This table collects the electron affinity, ionisation energy and band gap of 9 films with (11-20) faces. The values come from PBEsol calculations carried out in VASP.

| crystal | crystal structure | film | electron affinity (eV) | ionisation energy (eV) | band gap (eV) |
|---|---|---|---|---|---|
| InCuO2(11-20) | R-3m | 6.6 Å | 4.4 | 4.771 | 0.4 |
| CuH(11-20) | wurtzite | 4.2 Å | 3.8 | 4.677 | 0.8 |
| Zn2Hg3Te4Se(11-20) | R3m | 8.8 Å | 4.1 | 5.108 | 1.0 |
| BeGeAsP(11-20) | R3m | 3.8 Å | 4.5 | 5.554 | 1.1 |
| Ga3SbAs2(11-20) | P3m1 | 4.1 Å | 3.8 | 5.092 | 1.3 |
| Al2PN(11-20) | P3m1 | 6.9 Å | 3.8 | 5.301 | 1.5 |
| Cd5Se2S3(11-20) | R3m | 8.4 Å | 4.3 | 5.877 | 1.5 |
| MgCdSe2(11-20) | R3m | 4.3 Å | 3.7 | 6.099 | 2.4 |
| LiAgCl2(11-20) | R3m | 6.0 Å | 3.5 | 6.432 | 2.9 |

The electron affinity and the band gap broadly move in opposite directions across the table. An exception is Cd5Se2S3(11-20). With a larger electron affinity than CuH(11-20) (4.3 eV and 3.8 eV), it has the larger band gap (1.5 eV and 0.8 eV). Of all entries, BeGeAsP(11-20) has the largest electron affinity, at 4.5 eV. LiAgCl2(11-20) has the smallest, at 3.5 eV.